Set: 8 point defects in crystals that contain germanium. Quantities: defect formation energy, outward shift of the neighbours and maximum shift of a host atom. Source: MACE-MPA-0+D3(BJ) calculations in MACE.

```
crystal  crystal structure                                               defect  defect formation energy (eV)  mean outward shift of neighbours (Å)  max. shift of a host atom (Å)
Si5GeN8               R-3m    Ge-on-Si antisite (6-fold site), cell of 28 atoms                           2.9                                 0.061                          0.069
SiGe3O8                 P2    Si-on-Ge antisite (site 3 of 3), cell of 24 atoms                          -2.9                                -0.075                          0.088
SiGeO4                Cmmm                  Ge-on-Si antisite, cell of 24 atoms                           3.1                                 0.072                          0.089
SiGe5N8                I-4  N vacancy (next to 2 Ge and 1 Si), cell of 27 atoms                           2.8                                -0.049                          0.157
Ge3N4               P6_3/m            N vacancy (site 1 of 2), cell of 27 atoms                           2.2                                -0.125                          0.183
Si2GeN4                 Pm           Ge vacancy (site 2 of 2), cell of 41 atoms                           9.2                                -0.026                          0.240
GeS2              P4_2/nmc                   Ge-on-S antisite, cell of 24 atoms                           2.2                                -0.104                          0.402
PbGeO3    cubic perovskite                         Ge vacancy, cell of 39 atoms                           5.1                                 0.164                          0.440
```

In most cases, where the defect formation energy is higher, the outward shift of the neighbours is larger. Compare the Ge vacancy in Si2GeN4 and the Ge-on-Si antisite in SiGeO4. The Ge vacancy in Si2GeN4 has the higher defect formation energy, 9.2 eV against 3.1 eV. Its outward shift of the neighbours, -0.026 Å, is still smaller than the 0.072 Å of the Ge-on-Si antisite in SiGeO4.

The defects are neutral. Their energies are for atoms exchanged with the pure elements.